The table below lists the surface energy and mean nearest-neighbour distance of 12 films that contain oxygen, all calculated with PET-OMAD-S in UPET.

\begin{tabular}{lrrrr}
\hline
crystal & crystal structure & film & surface energy (J/m²) & mean nearest-neighbour distance (Å) \\
\hline
Ba2SO(11-20) & P3m1 & 4.6 Å & 0.24 & 2.548 \\
TiO2(10-11) & P3\_121 & 7.8 Å & 0.27 & 1.803 \\
VO2(100) & P4\_2/mnm & 11.3 Å & 0.72 & 1.838 \\
WTeO6(10-10) & R-3 & 5.9 Å & 0.73 & 1.822 \\
CdO(110) & zinc blende & 10.9 Å & 0.83 & 2.143 \\
WO3(100) & P4/ncc & 5.3 Å & 0.88 & 1.767 \\
NbO2(001) & C2/m & 18.9 Å & 0.89 & 1.923 \\
ZrTi2N2O(110) & I4mm & 10.9 Å & 1.03 & 2.097 \\
Al2O3(0001) & P3\_121 & 11.0 Å & 1.48 & 1.718 \\
AlGaO3(110) & C2/m & 8.7 Å & 1.63 & 1.793 \\
NaCoO2(11-20) & R-3m & 4.4 Å & 1.69 & 1.945 \\
RuO2(100) & rutile & 11.2 Å & 1.71 & 1.918 \\
\hline
\end{tabular}

The two ends of the range in mean nearest-neighbour distance are marked by Ba2SO(11-20), with 2.548 Å, and by Al2O3(0001), with 1.718 Å. The mean nearest-neighbour distance and the surface energy do not appear to be related in any consistent way for these crystals. WTeO6(10-10) and AlGaO3(110) have almost the same mean nearest-neighbour distance, 1.822 Å and 1.793 Å, yet their values of the surface energy differ clearly, at 0.73 J/m² and 1.63 J/m².